Table lists 12 crystals that contain niobium with bulk modulus, effective electron mass, Debye temperature and shear modulus, calculated with PBEsol in VASP.

```
crystal         structure  bulk modulus (GPa)  electron mass (mₑ)  elastic Debye temperature (K)  shear modulus (GPa)
NbCu3SeS3             R3m               44.34                 1.2                          293.1                 27.4
Li3NbO8             I-42m               55.87                 0.9                          460.7                 29.5
TaNbO5                 Cm               64.07                 0.7                          285.9                 23.6
K2SrNb2O7          I4/mmm              103.20                 0.4                          489.9                 58.0
Rb2KNb3O9            P3m1              114.30                 0.8                          381.7                 38.5
NaNbO3                R3c              117.78                 0.8                          500.3                 53.9
Na2NbBiO6              R3              125.95                 0.5                          481.1                 66.9
Sr2ScNbO6            Amm2              140.19                 1.1                          515.3                 69.1
Nb4Co4SnPb3         P-43m              163.50                 1.3                          331.3                 71.0
NbAsO4               Cmmm              165.05                 0.2                          559.6                 79.8
Rb2TaNbO6           Fm-3m              193.88                 0.4                          601.2                126.7
NbCoGe       half-Heusler              198.55                 0.2                          479.8                105.7
```

Of all entries, NbCoGe has the highest bulk modulus and NbCu3SeS3 the lowest (198.55 GPa and 44.34 GPa). Crystals with a higher shear modulus mostly have a higher bulk modulus as well. Exception: NbCu3SeS3 has the higher shear modulus (27.4 GPa vs 23.6 GPa for TaNbO5), but its bulk modulus is lower (44.34 GPa vs 64.07 GPa).